For 10 crystals of space group Pm, we report the density, band gap and formation energy as obtained from calculations with r2SCAN+D3(BJ)-ATM, run in the unnamed code.

```
crystal      density (g/cm³)  band gap (eV)  formation energy (eV/atom)
K2TaNbO6                5.83           2.49                       -2.88
As2SeSBrCl              4.28           1.47                       -0.42
ZrHfSn2S8               4.56           1.35                       -1.21
W4Te3Se5                9.17           1.04                       -0.40
Zr4S5O3                 4.28           1.02                       -2.39
Mo4Te3Se5               7.06           0.90                       -0.57
ZrTiSe3S3               4.59           0.76                       -1.22
GaIn3Sb2AsP             5.47           0.20                       -0.27
TiSnSe2S2               4.63           0.00                       -0.91
ReMoS4                  6.32           0.00                       -0.75
```

In this table, the formation energy and the band gap show no clear relation to each other.